## Density and mean nearest-neighbour distance across a set of crystals of space group I-4m2 that contain germanium

Using UPET 0.3.1 at the PET-MAD-S 1.6 level, we computed the density and mean nearest-neighbour distance of 11 crystals of space group I-4m2 that contain germanium. The table collects these results. Unlike the other values, the mean atomic mass needs no calculation beyond the formula.

| crystal | density (g/cm³) | mean nearest-neighbour distance (Å) | mean atomic mass (u) |
|---|---|---|---|
| Si5Ge2C3 | 3.9 | 2.015 | 32 |
| Si4Ge | 3.0 | 2.367 | 37 |
| HfTiSiGeO8 | 5.8 | 1.768 | 38 |
| Si2Ge | 3.4 | 2.380 | 43 |
| Si2Ge3Sn | 4.6 | 2.456 | 65 |
| GeSn3C2 | 6.4 | 2.288 | 75 |
| Sc2GeTe2Se2 | 5.1 | 2.793 | 82 |
| Si3Ge5Pb2 | 5.7 | 2.493 | 86 |
| ScInGeTe4 | 5.8 | 2.945 | 106 |
| SrAuPdGe2 | 8.7 | 2.729 | 107 |
| GePb | 8.9 | 2.959 | 140 |

Compare the mean atomic mass with the mean nearest-neighbour distance: where one is higher, the other is usually larger too. The tendency does not hold for GeSn3C2 and Si2Ge. The mean atomic mass of GeSn3C2 is higher, 75 u against 43 u, but its mean nearest-neighbour distance, 2.288 Å, is smaller than that of Si2Ge, 2.380 Å. Of the crystals in the table, GePb has the largest mean nearest-neighbour distance, 2.959 Å, and HfTiSiGeO8 has the smallest, 1.768 Å.